Computed minimum direct gaps of crystals that contain sodium

Listed below are 10 crystals that contain sodium together with their minimum direct gaps. These quantities were computed with WC, and the calculations were run in SIESTA 5.4.2. The crystal structures used in these calculations had previously been relaxed with r2SCAN. The column for mean atomic mass is derived from the composition of each crystal rather than from the calculations.

| crystal | structure | mean atomic mass (u) | minimum direct gap (eV) |
|---|---|---|---|
| Na5LiC6 | Imm2 | 16 | 3.5 |
| Na3AlF6 | Fm-3m | 21 | 6.2 |
| Na3ScF6 | Fm-3m | 23 | 5.9 |
| Na3GaF6 | Fm-3m | 25 | 5.6 |
| Na2GeO3 | Cmc2_1 | 28 | 3.4 |
| NaCoO2 | R-3m | 28 | 0.8 |
| Na3InF6 | Fm-3m | 30 | 4.9 |
| NaNbN2 | R-3m | 36 | 1.2 |
| NaAuC2N2 | R-3 | 45 | 1.4 |
| CsNaPdI2Br4 | I-4m2 | 93 | 0.6 |

Crystals with a higher mean atomic mass generally have a smaller minimum direct gap, although the relation is not strict. A counterexample is provided by Na3ScF6 and Na5LiC6. With a mean atomic mass of 23 u, Na3ScF6 exceeds the 16 u of Na5LiC6 in this respect, yet its minimum direct gap is larger: 5.9 eV, as opposed to 3.5 eV for Na5LiC6. Another exception concerns NaAuC2N2, whose mean atomic mass of 45 u is higher than the 28 u of NaCoO2, while its minimum direct gap of 1.4 eV is nonetheless larger than the 0.8 eV of NaCoO2. The series Na3AlF6 6.2 eV, Na3GaF6 5.6 eV, Na3InF6 4.9 eV, in which one element is exchanged for heavier members of its group, shows a minimum direct gap that decreases at each step.